Table of computed defect formation energy and maximum shift of a host atom for copper vacancies

This table gives calculated values of the defect formation energy and maximum shift of a host atom for 8 copper vacancies. The calculations used r2SCAN and were carried out in the unnamed code.

```
crystal      crystal structure                                       defect  defect formation energy (eV)  max. shift of a host atom (Å)
Al4CuIr                   I422                 Cu vacancy, cell of 23 atoms                          1.09                           0.05
Cu2Sb                   P4/nmm  Cu vacancy (12-fold site), cell of 23 atoms                          0.41                           0.11
Ga3InCu4O8                P2/m   Cu vacancy (site 1 of 2), cell of 31 atoms                          1.21                           0.08
Cu2AuPd6Sn3               Pmmm                 Cu vacancy, cell of 23 atoms                          0.35                           0.10
AlCu                      C2/m   Cu vacancy (site 2 of 3), cell of 29 atoms                          1.05                           0.24
TlCu2Te2                I4/mmm                 Cu vacancy, cell of 24 atoms                          0.55                           0.11
SrCu2Sb2                P4/nmm   Cu vacancy (5-fold site), cell of 29 atoms                          0.25                           0.08
AlGaCu2S4                  I-4   Cu vacancy (site 2 of 2), cell of 31 atoms                          0.92                           0.08
```

No evident connection between the defect formation energy and the maximum shift of a host atom can be discerned in these data. A comparison of averages gives a mean defect formation energy of 1.02 eV for the 3 crystals that contain aluminium, against 0.55 eV for all other entries.

Energies are given for neutral defects, with the pure elements serving as the reference for atoms added or removed.